This table covers 11 crystals of three elements. Its columns show the maximum zone-centre phonon frequency without LO shift and mean nearest-neighbour distance. Each value is the result of a calculation with PBE, done in the unnamed plane-wave code.

| crystal | structure | max. phonon at Γ, no LO shift (cm⁻¹) | mean nearest-neighbour distance (Å) |
|---|---|---|---|
| ReTeS | F-43m | 434.6 | 2.5068 |
| HfSnO4 | I4_1/amd | 811.0 | 1.9836 |
| Zn2CdO3 | Cmc2_1 | 497.3 | 2.0345 |
| Si2GeSn | P3m1 | 439.6 | 2.4532 |
| In2Ni3Sb2 | Cm | 228.2 | 2.5969 |
| NbSi4C5 | P3m1 | 846.2 | 1.9202 |
| AuSbO2 | P4mm | 431.5 | 2.1965 |
| TiTaN2 | R-3m | 536.3 | 2.1569 |
| NbCrC2 | P-6m2 | 660.7 | 2.1194 |
| ScInO3 | R32 | 591.9 | 2.1146 |
| Co2NiSi6 | I4/mmm | 397.8 | 2.3138 |

There is a clear trend. A higher maximum zone-centre phonon frequency without LO shift tends to come with a smaller mean nearest-neighbour distance. A few crystals may break it. Not every crystal fits. ReTeS has a higher maximum zone-centre phonon frequency without LO shift than Co2NiSi6, 434.6 cm⁻¹ against 397.8 cm⁻¹. Yet its mean nearest-neighbour distance is larger, 2.5068 Å against 2.3138 Å. The mean nearest-neighbour distance ranges from 1.9202 Å for NbSi4C5 up to 2.5969 Å for In2Ni3Sb2.